Densities of states near the Fermi level of crystals of space group P3m1

The table gives the densities of states near the Fermi level calculated for 17 crystals of space group P3m1. The calculations were performed with GPAW 26.7.0 at the r2SCAN level. The structures used here were obtained from a preceding relaxation with PBEsol. No calculation is involved in the mean atomic mass, which is fixed by the formula of each compound.

```
crystal       mean atomic mass (u)  DOS within 0.2 eV of the Fermi level (states/eV per atom)
MnFe2Co                      56.39                                                      1.259
Ni2BrN                       52.82                                                      0.894
Ga2CO                        41.86                                                      0.104
Ga3InSb3As                   95.52                                                      0.045
Al2Cu2Au3Sn2                112.15                                                      0.298
SiGe2C                       46.34                                                      0.141
AlIn2AsN2                    59.93                                                      0.179
In3NiPd                     101.91                                                      0.284
GaInAsN                      68.37                                                      0.084
GaSb2As3                     89.67                                                      0.198
NbSiC2                       36.25                                                      0.205
Si2GeC                       35.20                                                      0.222
Ga2PN                        46.11                                                      0.062
Ge5Pb3                      123.09                                                      0.322
InAuS2                       93.98                                                      0.161
NbW3CN3                      87.31                                                      0.369
MnCr2Co                      54.47                                                      1.244
```

For the crystals in the table, the mean atomic mass gives no clear indication of the density of states near the Fermi level.